Table of net spin moment per atom and mean nearest-neighbour distance for films that contain iron

Calculations with PBEsol in GPAW gave net spin moment per atom and mean nearest-neighbour distance for 9 films that contain iron. The table collects the results.

```
crystal         crystal structure                    film  net moment per atom (μB)  mean nearest-neighbour distance (Å)
FeCoSi2(100)                 P2_1                   4.4 Å                      0.50                               2.2730
TiFeSb(110)          half-Heusler                  10.4 Å                      0.22                               2.4436
Fe2Co3Si4(111)                  –  9 Å, Fe at the surface                      0.69                               2.2766
LaFeGe3(100)                 I4mm                   6.5 Å                      0.31                               2.5011
FeB(001)                     Pnma                   4.0 Å                      0.98                               1.8663
FeNiB2(010)                Pmc2_1                   3.9 Å                      0.49                               1.8603
FeB4(010)                    Pnnm                   5.3 Å                      0.09                               1.7295
VFe(110)                CsCl type                   8.0 Å                      0.07                               2.3820
RbZrFeAs2(100)              I-4m2                   6.3 Å                      0.47                               2.6776
```

Of the crystals in the table, FeB(001) has the largest net spin moment per atom, at 0.98 μB. The smallest net spin moment per atom belongs to VFe(110), at 0.07 μB. In this table the mean nearest-neighbour distance and the net spin moment per atom show no clear relation. Compare FeB(001) and FeNiB2(010). Their mean nearest-neighbour distance is almost equal: 1.8663 Å and 1.8603 Å. Their net spin moment per atom is not: 0.98 μB and 0.49 μB.